### Calculated maximum gap near the Fermi level and substitution energy for indium-doped crystals

The following values of maximum gap near the Fermi level and substitution energy were obtained by calculation for 7 indium-doped crystals. All calculations used LDA as implemented in SIESTA 5.4.2.

```
crystal    crystal structure                                                                defect  max. gap near the Fermi level (eV)  substitution energy (eV)
SiGeSn2O8               C2/m                                            In-doped, cell of 36 atoms                                 1.5                      1.70
Cd2SeS                  P3m1  In-doped, −2.4% biaxial strain in the (0001) plane, cell of 36 atoms                                 0.7                      0.59
HfSnO4                Pmn2_1                                            In-doped, cell of 24 atoms                                 2.4                      2.05
ZnCd3Se4               P-43m                                            In-doped, cell of 32 atoms                                 0.5                      0.75
SiGeO4                  Cmmm                                            In-doped, cell of 24 atoms                                 2.9                      3.10
BaZrO3      cubic perovskite                                            In-doped, cell of 35 atoms                                 1.7                      6.08
ZnSiN2                  P3m1                                            In-doped, cell of 36 atoms                                 1.0                      2.25
```

Among these crystals the maximum gap near the Fermi level is largest for In-doped SiGeO4 (2.9 eV) and smallest for In-doped ZnCd3Se4 (0.5 eV). The data show that a larger maximum gap near the Fermi level is usually found alongside a higher substitution energy.

Compared with In-doped Cd2SeS, In-doped ZnCd3Se4 has a higher substitution energy, 0.75 eV against 0.59 eV. Its maximum gap near the Fermi level, however, is smaller: 0.5 eV against 0.7 eV. A mean maximum gap near the Fermi level of 2.1 eV is found for the 4 crystals that contain oxygen, and one of 0.7 eV for the others.

All defects are taken as neutral. Their energies are given for exchange of atoms with the pure elements.